## Table of band gap and Debye temperature for crystals that contain zinc

We calculated the band gap and Debye temperature of 17 crystals that contain zinc with vdW-DF-C09, using SIESTA. The table collects the results. Mean atomic mass comes straight from the formula, not from the calculations.

```json
[
  {"crystal": "Zn2AsI (R3m)", "band gap (eV)": 0.5, "elastic Debye temperature (K)": 186.3, "mean atomic mass (u)": 83},
  {"crystal": "ZnNiBi2 (P-3m1)", "band gap (eV)": 0.0, "elastic Debye temperature (K)": 215.3, "mean atomic mass (u)": 136},
  {"crystal": "Zn2TeSe (P3m1)", "band gap (eV)": 0.7, "elastic Debye temperature (K)": 231.9, "mean atomic mass (u)": 84},
  {"crystal": "LaZn (CsCl type)", "band gap (eV)": 0.0, "elastic Debye temperature (K)": 236.5, "mean atomic mass (u)": 102},
  {"crystal": "Li2ZnSnS4 (I-42m)", "band gap (eV)": 1.7, "elastic Debye temperature (K)": 293.8, "mean atomic mass (u)": 41},
  {"crystal": "ZnO (zinc blende)", "band gap (eV)": 0.8, "elastic Debye temperature (K)": 300.6, "mean atomic mass (u)": 41},
  {"crystal": "ScZnGe (P-62m)", "band gap (eV)": 0.0, "elastic Debye temperature (K)": 333.8, "mean atomic mass (u)": 61},
  {"crystal": "HfZn2 (cubic Laves)", "band gap (eV)": 0.0, "elastic Debye temperature (K)": 348.9, "mean atomic mass (u)": 103},
  {"crystal": "KNaZn2F6 (Fm-3m)", "band gap (eV)": 3.9, "elastic Debye temperature (K)": 445.4, "mean atomic mass (u)": 31},
  {"crystal": "Ca4ZnCdN4 (Cmmm)", "band gap (eV)": 0.3, "elastic Debye temperature (K)": 457.8, "mean atomic mass (u)": 39},
  {"crystal": "ZnO (rock salt)", "band gap (eV)": 1.1, "elastic Debye temperature (K)": 462.4, "mean atomic mass (u)": 41},
  {"crystal": "ZnCu3O4 (Pm-3m)", "band gap (eV)": 0.0, "elastic Debye temperature (K)": 463.4, "mean atomic mass (u)": 40},
  {"crystal": "LiMg2Zn (Heusler)", "band gap (eV)": 0.0, "elastic Debye temperature (K)": 467.5, "mean atomic mass (u)": 30},
  {"crystal": "ZnCuO2 (P4/mmm)", "band gap (eV)": 0.0, "elastic Debye temperature (K)": 513.4, "mean atomic mass (u)": 40},
  {"crystal": "LiZnP (half-Heusler)", "band gap (eV)": 1.3, "elastic Debye temperature (K)": 513.8, "mean atomic mass (u)": 34},
  {"crystal": "Zn3CuO4 (Pm-3m)", "band gap (eV)": 0.0, "elastic Debye temperature (K)": 519.1, "mean atomic mass (u)": 40},
  {"crystal": "LiZnN (half-Heusler)", "band gap (eV)": 0.6, "elastic Debye temperature (K)": 750.6, "mean atomic mass (u)": 29}
]
```

Crystals with a higher Debye temperature mostly have a lower mean atomic mass. KNaZn2F6 and ZnCuO2 are one counterexample. The Debye temperature of ZnCuO2 (513.4 K) is higher than that of KNaZn2F6 (445.4 K), but the mean atomic mass of ZnCuO2 (40 u) is higher than that of KNaZn2F6 (31 u).